Worked example: linear thermal expansion coefficient at 300 K and Poisson's ratio of crystals that contain magnesium

The table below lists the linear thermal expansion coefficient at 300 K and Poisson's ratio of 11 crystals that contain magnesium, all calculated with PET-OMAD-S in UPET.

```
crystal         structure  linear thermal expansion at 300 K (×10⁻⁶/K)  Poisson's ratio
Mg3CdTe4               Cm                                            3             0.36
MgS           zinc blende                                            5             0.36
MgScB4               Pmmm                                            8             0.14
CaMg2C3N6            C2/m                                           12             0.35
LuMg            CsCl type                                           15             0.29
LuMg3Sc2            P-3m1                                           15             0.29
Li4MgZn3As4         P-43m                                           16             0.21
Mg2AgAu            P4/mmm                                           21             0.33
Ca3MgS4             Pm-3m                                           22             0.22
MgAgBi       half-Heusler                                           22             0.38
Mg4Ag3Au            Im-3m                                           22             0.32
```

Knowing the linear thermal expansion coefficient at 300 K of a crystal here tells us little about its Poisson's ratio. Of the crystals in the table, MgAgBi has the highest Poisson's ratio, 0.38, and MgScB4 has the lowest, 0.14. Averaged over the 3 crystals that contain silver, the Poisson's ratio is 0.34. For the remaining crystals the average is 0.28.